Calculated with PET-OMat-S in UPET, the lattice parameter a and formation energy of 9 crystals of space group P31m that contain sulfur are summarized in the following table.

\begin{tabular}{lrr}
\hline
crystal & a (Å) & formation energy (eV/atom) \\
\hline
Pb6Te3SeS2 & 9.2054 & -0.363 \\
Cd12Te2SeS9 & 7.4358 & -0.591 \\
Cd6Te2SeS3 & 7.6042 & -0.550 \\
Zn6Te3SeS2 & 7.1873 & -0.570 \\
Zn3Cd3TeSe3S2 & 7.2726 & -0.621 \\
Zn6Se5S & 6.9603 & -0.724 \\
Zn6SeS5 & 6.7234 & -0.796 \\
Cd6Te3Se2S & 7.7999 & -0.522 \\
Cd12TeSe2S9 & 7.3967 & -0.614 \\
\hline
\end{tabular}

Across the table, formation energy and lattice parameter a broadly rise together. Exceptions do occur. Zn6Te3SeS2 has a higher formation energy than Cd12TeSe2S9 (−0.570 eV/atom against −0.614 eV/atom), yet its lattice parameter a is smaller (7.1873 Å against 7.3967 Å).